# Computed mean nearest-neighbour distance and minimum direct gap: crystals that contain lanthanum

Using VASP with PBE, we computed mean nearest-neighbour distance and minimum direct gap for 9 crystals that contain lanthanum. The values follow.

```
crystal             mean nearest-neighbour distance (Å)  minimum direct gap (eV)
LaAgSO (P3m1)                                     2.423                      0.2
LaIn3B4O12 (R32)                                  1.554                      3.5
RbSrLaTeO6 (F-43m)                                2.217                      3.1
NaLaTi2O6 (Fm-3m)                                 2.111                      1.8
La3Sc2InN6 (P3m1)                                 2.410                      0.6
La2MgTiO6 (R-3)                                   2.067                      3.3
La2ZrS2N2 (P-6m2)                                 2.515                      0.4
LaInO3 (Pnma)                                     2.232                      2.7
LaAsS3 (P2_1/m)                                   2.398                      1.4
```

With 3.5 eV, LaIn3B4O12 tops the table in minimum direct gap. At the bottom is LaAgSO, with 0.2 eV. A larger mean nearest-neighbour distance mostly goes with a smaller minimum direct gap. Compared with NaLaTi2O6, RbSrLaTeO6 has a larger mean nearest-neighbour distance (2.217 Å, 2.111 Å) and still a larger minimum direct gap (3.1 eV, 1.8 eV). Crystals that contain sulfur (3 in all) average 0.7 eV in minimum direct gap, against 2.5 eV for the remaining ones. Whether every one of these crystals can be made is not shown by such calculations. Some exist only on paper.